The following table gives the elastic constant C13 and elastic constant C11 of 13 crystals of two elements. The values are results of PET-OMAD-S calculations carried out in UPET. Only the mean atomic mass is not a computed value. It is given by the formula of each crystal.

```
crystal	C13 (GPa)	C11 (GPa)	mean atomic mass (u)
K3P (P6_3/mmc)	5	24	37.07
KO (P6_3/mmc)	17	67	27.55
Al3Sn (P6_3/mmc)	53	76	49.91
Mg3Pt2 (P6_3/mmc)	63	93	92.62
Ag2F (CdI2 type)	85	128	78.25
SiGe2 (I4_1/amd)	51	137	57.78
SiGe (wurtzite)	35	144	50.36
PtTe2 (CdI2 type)	52	151	150.09
WPb2 (P6_222)	92	153	199.41
RhSn (NiAs type)	110	154	110.81
SrO (NiAs type)	24	158	51.81
Hf2Rh (I4/mcm)	93	170	153.30
WO3 (P4/nmm)	93	333	57.96
```

The elastic constant C13 ranges from 5 GPa for K3P to 110 GPa for RhSn. On the whole, the mean atomic mass is higher where the elastic constant C13 is higher. WO3 and PtTe2 do not fit the pattern. With 93 GPa, WO3 has a higher elastic constant C13 than PtTe2 with 52 GPa, yet the mean atomic mass of WO3 (57.96 u) is lower than that of PtTe2 (150.09 u). Similar values of elastic constant C13 need not imply similar values of mean atomic mass: SiGe2 and PtTe2 have 51 GPa and 52 GPa, but 57.78 u and 150.09 u.